Let's start with the table. It has 8 crystals of space group Cmm2 that contain selenium, and the lattice parameter b and lattice parameter c for each come from calculations with LDA in VASP 6.6.1.

| crystal | b (Å) | c (Å) |
|---|---|---|
| ZnAl2Se2S2 | 7.498 | 5.37 |
| Sc2ZnSe2S2 | 8.078 | 5.28 |
| ZnCd3Te2Se2 | 8.691 | 6.10 |
| ZnGa2Se2S2 | 7.506 | 5.35 |
| WTeSe3O3 | 9.520 | 5.50 |
| ZnIn2Se2S2 | 8.013 | 5.40 |
| ZnCd3Se2S2 | 8.204 | 5.78 |
| SiGeSn2Se8 | 8.712 | 7.69 |

The lattice parameter c spans from 5.28 Å for Sc2ZnSe2S2 up to 7.69 Å for SiGeSn2Se8. A crystal with a larger lattice parameter b here usually also has a larger lattice parameter c, though it isn't a strict rule. Against the trend, Sc2ZnSe2S2 has a larger lattice parameter b than ZnAl2Se2S2, 8.078 Å against 7.498 Å, and a lattice parameter c that is smaller, 5.28 Å against 5.37 Å. For the lattice parameter c, the 5 crystals that contain sulfur give a mean of 5.44 Å, and all the others a mean of 6.43 Å.